Calculated with r2SCAN+rVV10 in the unnamed code, the gap between filled and empty levels, defect formation energy and outward shift of the neighbours of 6 point defects in crystals that contain calcium are summarized in the following table.

| crystal | crystal structure | defect | gap between filled and empty levels (eV) | defect formation energy (eV) | mean outward shift of neighbours (Å) |
|---|---|---|---|---|---|
| CaCl2O4 | – | Ca vacancy, sheet, cell of 27 atoms | 0.000 | 9.10 | 0.40 |
| CaHf2PbO6 | Imm2 | Ca-on-Pb antisite, cell of 40 atoms | 3.977 | -4.35 | -0.12 |
| CaTi2PbO6 | P4mm | Ca-on-Ti antisite (site 2 of 2), cell of 40 atoms | 0.000 | 7.45 | 0.19 |
| CaSO4 | Cmcm | O vacancy (site 1 of 2), cell of 47 atoms | 6.068 | 3.33 | -0.16 |
| Ca3SnO | Pm-3m | Sn vacancy, cell of 34 atoms | 0.000 | 4.74 | 0.05 |
| CaC2 | I4/mmm | Ca vacancy, cell of 47 atoms | 0.034 | 9.06 | 0.04 |

Among the crystals listed, the highest defect formation energy is found for the Ca vacancy in CaCl2O4, at 9.10 eV, while the Ca-on-Pb antisite in CaHf2PbO6 has the lowest, at -4.35 eV. With few exceptions, the defect formation energy is higher where the outward shift of the neighbours is larger. One departure from this trend involves the Ca-on-Pb antisite in CaHf2PbO6 and the O vacancy in CaSO4: although the outward shift of the neighbours of the Ca-on-Pb antisite in CaHf2PbO6 is larger (-0.12 Å versus -0.16 Å), its defect formation energy, -4.35 eV, is lower than that of the O vacancy in CaSO4, 3.33 eV.